**Calculated lattice parameter b, Young's modulus and bulk modulus of crystals of space group Fmmm that contain platinum**

Below are calculated values of lattice parameter b, Young's modulus and bulk modulus for 6 crystals of space group Fmmm that contain platinum. The calculations used PBEsol in VASP.

| crystal | b (Å) | Young's modulus (GPa) | bulk modulus (GPa) |
|---|---|---|---|
| Cs2Pd2PtS4 | 10.8308 | 25.8 | 23.1 |
| Cs2Pt3S4 | 10.9058 | 25.8 | 24.7 |
| Pd3PtS4 | 6.9534 | 65.4 | 122.4 |
| Cr2Pd3Pt3 | 7.6894 | 268.3 | 231.4 |
| PdPt3S4 | 6.9538 | 84.8 | 139.7 |
| Pt2TeS | 7.3799 | 49.4 | 101.4 |

Cr2Pd3Pt3 has the highest bulk modulus in the table, at 231.4 GPa. Cs2Pd2PtS4 has the lowest, at 23.1 GPa. The bulk modulus and the Young's modulus tend to rise together. Some crystals do not follow this.